### Crystals of four elements: maximum atomic spin moment and density of states near the Fermi level

This table gives calculated values of the maximum atomic spin moment and density of states near the Fermi level for 10 crystals of four elements, obtained with LAK in VASP. All calculations used structures previously relaxed with PBE+D3(BJ). No calculation is involved in the mean atomic mass, which follows from the composition given by the formula.

\begin{tabular}{lrrrr}
\hline
crystal & structure & mean atomic mass (u) & max. spin moment of an atom (μB) & DOS within 0.2 eV of the Fermi level (states/eV per atom) \\
\hline
VMo2Se3S3 & P3m1 & 64.0 & 0.972 & 0.1 \\
ReWTeS3 & P3m1 & 99.0 & 1.019 & 0.2 \\
ReMoTeS3 & P3m1 & 84.3 & 1.050 & 0.3 \\
VSbAs2Br2 & P-6m2 & 80.4 & 0.903 & 0.3 \\
TiAl2PbO6 & P-3m1 & 40.5 & 0.245 & 0.4 \\
TiReSe2S2 & P-6m2 & 76.0 & 0.888 & 0.4 \\
Re2TeSeS2 & P3m1 & 107.2 & 1.107 & 0.5 \\
VBi2SbI2 & P-6m2 & 140.7 & 2.509 & 0.5 \\
TaReSe2S2 & P-6m2 & 98.2 & 0.879 & 0.5 \\
VSbAs2I2 & P-6m2 & 96.1 & 1.208 & 0.5 \\
\hline
\end{tabular}

In most of the table, where the maximum atomic spin moment is larger, the mean atomic mass is higher as well. Compare VMo2Se3S3 (maximum atomic spin moment 0.972 μB, mean atomic mass 64.0 u) with TaReSe2S2 (maximum atomic spin moment 0.879 μB, mean atomic mass 98.2 u). The maximum atomic spin moment is larger for VMo2Se3S3, but the mean atomic mass is lower, contrary to the tendency. A further case is given by VSbAs2I2, whose maximum atomic spin moment is 1.208 μB and thus larger than that of ReWTeS3 (1.019 μB). Its mean atomic mass, however, is lower: 96.1 u for VSbAs2I2 against 99.0 u for ReWTeS3.